**Minimum optical phonon frequency, elastic constant C12 and elastic constant C13 of crystals of space group P31m: calculated values**

The table lists the minimum optical phonon frequency, elastic constant C12 and elastic constant C13 of 9 crystals of space group P31m, as calculated with PET-OMat-S in UPET.

```
crystal        min. optical phonon at Γ (cm⁻¹)  C12 (GPa)  C13 (GPa)
Al6AsN5                                 167.37        110       77.3
GaB5P6                                  150.30         61       27.9
Al2GaIn3N6                              126.12         91       79.1
Ga6AsN5                                 112.82         86       62.4
Nb5Mn5Si6                                92.77        115       86.0
Si5Sn                                    79.44         46       31.9
In6AsN5                                  69.60         74       61.5
Zn6Te3SeS2                               45.45         40       28.4
Zn3Cd3TeSe3S2                            41.86         38       31.0
```

The lowest minimum optical phonon frequency was calculated for Zn3Cd3TeSe3S2 and the highest for Al6AsN5, with values of 41.86 cm⁻¹ and 167.37 cm⁻¹ respectively. Crystals with a higher minimum optical phonon frequency tend to have a higher elastic constant C12 as well. An exception is found in GaB5P6 and Nb5Mn5Si6: the minimum optical phonon frequency of GaB5P6 is higher (150.30 cm⁻¹ against 92.77 cm⁻¹), yet its elastic constant C12 is lower (61 GPa against 115 GPa). A steady fall of the minimum optical phonon frequency is found down the group in the series Al6AsN5 167.37 cm⁻¹, Ga6AsN5 112.82 cm⁻¹, In6AsN5 69.60 cm⁻¹.